This table gives the surface energy relative to the bulk and H2 and electron affinity of 11 films with (10-10) faces, as obtained from PBEsol calculations carried out in GPAW.

```
crystal       crystal structure              film  surface energy against bulk and H2 (J/m²)  electron affinity (eV)
C(10-10)               P6_3/mmc   4.3 Å, H-capped                                     -0.644                   1.005
SnC(10-10)             wurtzite   9.2 Å, H-capped                                     -0.166                   2.610
SiC(10-10)             wurtzite  16.0 Å, H-capped                                     -0.002                   2.543
Si(10-10)              P6_3/mmc   6.6 Å, H-capped                                      0.181                   3.689
SiGe(10-10)            wurtzite   6.8 Å, H-capped                                      0.238                   3.559
SiSn(10-10)               P-3m1  11.0 Å, H-capped                                      0.283                   3.789
SiGe3(10-10)             P6_3mc  13.7 Å, H-capped                                      0.294                   3.743
GeSn(10-10)               P-3m1   3.7 Å, H-capped                                      0.295                   4.049
Ge(10-10)                   R-3   3.6 Å, H-capped                                      0.316                   3.157
Ge3Sn(10-10)              P-3m1   7.2 Å, H-capped                                      0.329                   3.818
Sn(10-10)              P6_3/mmc   8.0 Å, H-capped                                      0.405                   3.891
```

In most cases, a higher surface energy relative to the bulk and H2 goes together with a larger electron affinity. A comparison of Ge(10-10) with SiSn(10-10) runs against this tendency: Ge(10-10) has a higher surface energy relative to the bulk and H2 (0.316 J/m² against 0.283 J/m²), and yet its electron affinity, 3.157 eV, is smaller than the 3.789 eV of SiSn(10-10). Of all entries, Sn(10-10) shows the highest surface energy relative to the bulk and H2, at 0.405 J/m², while C(10-10) shows the lowest surface energy relative to the bulk and H2, at -0.644 J/m².